Bulk modulus and volume per atom of crystals of space group Pmm2

We ran MACE-MPA-0+D3(BJ) calculations in MACE for 12 crystals of space group Pmm2. The table shows the resulting bulk modulus and volume per atom. No calculation is needed for the mean atomic mass. The formula gives it.

| crystal | bulk modulus (GPa) | mean atomic mass (u) | volume per atom (Å³) |
|---|---|---|---|
| MgZnI2Br2 | 14.69 | 83.9 | 33.0 |
| BeCd2HgTe4 | 45.70 | 118.1 | 31.5 |
| Ga2In2Sb3As | 50.05 | 101.2 | 30.1 |
| TaNb3N4 | 390.26 | 64.5 | 10.8 |
| SrZr2PbO6 | 137.53 | 57.3 | 14.8 |
| MgSn3O4 | 46.60 | 55.6 | 17.7 |
| Al2In2As3P | 73.68 | 67.4 | 24.7 |
| AlGaIn2Sb3As | 52.50 | 95.8 | 29.9 |
| BeCd2HgS4 | 61.30 | 70.3 | 21.9 |
| BaZr2PbO6 | 146.50 | 62.3 | 15.1 |
| ZnCdHg2Te4 | 42.36 | 136.2 | 33.4 |
| TaNb3Sb4 | 168.13 | 118.3 | 20.8 |

Compare the volume per atom and bulk modulus columns. Mostly, where the volume per atom is larger, the bulk modulus is lower. Take Al2In2As3P and MgSn3O4. The volume per atom of Al2In2As3P is larger (24.7 Å³ vs. 17.7 Å³), but its bulk modulus is higher (73.68 GPa vs. 46.60 GPa). This goes against the trend. TaNb3Sb4 and SrZr2PbO6 are also an exception. TaNb3Sb4 has the larger volume per atom (20.8 Å³ against 14.8 Å³). But its bulk modulus is higher: 168.13 GPa against 137.53 GPa. TaNb3N4 has the highest bulk modulus in the table, with 390.26 GPa. MgZnI2Br2 has the lowest bulk modulus, with 14.69 GPa.

Whether all of these crystals can be made is not clear from these calculations. Some of them exist only on paper.